**Crystals that contain zinc and their computed formation energy, density, minimum direct gap and volume per atom**

This table covers 12 crystals that contain zinc. The columns give formation energy, density, minimum direct gap and volume per atom, calculated with r2SCAN+D3(BJ) using the unnamed code. These results do not tell us whether every crystal here can be made. Some of them exist only on paper.

| crystal | formation energy (eV/atom) | density (g/cm³) | minimum direct gap (eV) | volume per atom (Å³) |
|---|---|---|---|---|
| ZnH10C10N2Cl4 (P2_1/c) | -0.35 | 1.8 | 2.5 | 12.197 |
| MgZnH4O4 (C2/m) | -1.59 | 3.3 | 4.1 | 7.860 |
| ZnCdCl4 (C2/m) | -1.39 | 3.9 | 4.6 | 22.905 |
| ZnS (P6_3mc) | -1.03 | 4.2 | 2.8 | 19.276 |
| ZnS (zinc blende) | -1.03 | 4.2 | 2.8 | 19.267 |
| Zn2GaCuS4 (I-42m) | -0.90 | 4.3 | 1.8 | 18.777 |
| Zn2Al2Se5 (P-3m1) | -0.80 | 4.8 | 1.0 | 22.145 |
| ZnS (NiAs type) | -0.72 | 5.0 | 2.5 | 16.118 |
| ZnSnSe2 (R3m) | -0.50 | 5.2 | 0.9 | 27.097 |
| ZnCd2Se2S (I-4m2) | -0.79 | 5.3 | 1.4 | 25.153 |
| ZnGa2SiO6 (I4/m) | -1.76 | 5.4 | 1.5 | 10.121 |
| Zn2SiGeSb4 (I-4) | -0.01 | 5.4 | 0.6 | 27.486 |

ZnCdCl4 has the largest minimum direct gap in the table, at 4.6 eV. Zn2SiGeSb4 has the smallest, at 0.6 eV. Sorting by the density roughly sorts the crystals by the minimum direct gap in reverse. One exception involves ZnGa2SiO6 and ZnSnSe2. Of the two, ZnGa2SiO6 has the higher density, 5.4 g/cm³ to 5.2 g/cm³. Its minimum direct gap, at 1.5 eV, is larger than the 0.9 eV of ZnSnSe2.